Here we have 13 crystals of space group P4/mmm that contain oxygen. Their bulk modulus, density and transverse speed of sound were computed with PBEsol, using the unnamed code.

| crystal | bulk modulus (GPa) | density (g/cm³) | transverse speed of sound (km/s) |
|---|---|---|---|
| SrCaTi2O6 | 187.87 | 4.59 | 4.95 |
| LaAl2SbO6 | 205.03 | 6.48 | 4.43 |
| TiFePb2O6 | 172.12 | 8.80 | 3.21 |
| Ca2TiFeO6 | 182.08 | 4.30 | 4.93 |
| Ba2InSbO6 | 133.87 | 7.04 | 3.35 |
| Cd2SO | 102.84 | 6.90 | 2.47 |
| ZnCdO2 | 160.59 | 7.58 | 2.67 |
| Ba6SiGeO2 | 43.00 | 5.35 | 2.26 |
| LuBi2ClO4 | 79.43 | 8.95 | 2.16 |
| Ba2GaSbO6 | 143.23 | 7.09 | 3.67 |
| Sr6SiGeO2 | 51.52 | 4.39 | 3.04 |
| Sr2TiNbO6 | 186.42 | 5.51 | 4.35 |
| Sr2ScNbO6 | 161.62 | 5.17 | 4.17 |

As a rule, crystals with a higher transverse speed of sound here also have a higher bulk modulus, though not every pair follows it. The tendency does not hold for Ba2InSbO6 and ZnCdO2. The transverse speed of sound is 3.35 km/s for Ba2InSbO6 and 2.67 km/s for ZnCdO2, while the bulk modulus is 133.87 GPa and 160.59 GPa respectively, so the bulk modulus of Ba2InSbO6 is lower. If we split the table, the 4 crystals that contain titanium average 182.12 GPa in bulk modulus, the remaining ones 120.13 GPa. At one end of the bulk modulus range we find LaAl2SbO6 with 205.03 GPa, and at the other end Ba6SiGeO2 with 43.00 GPa.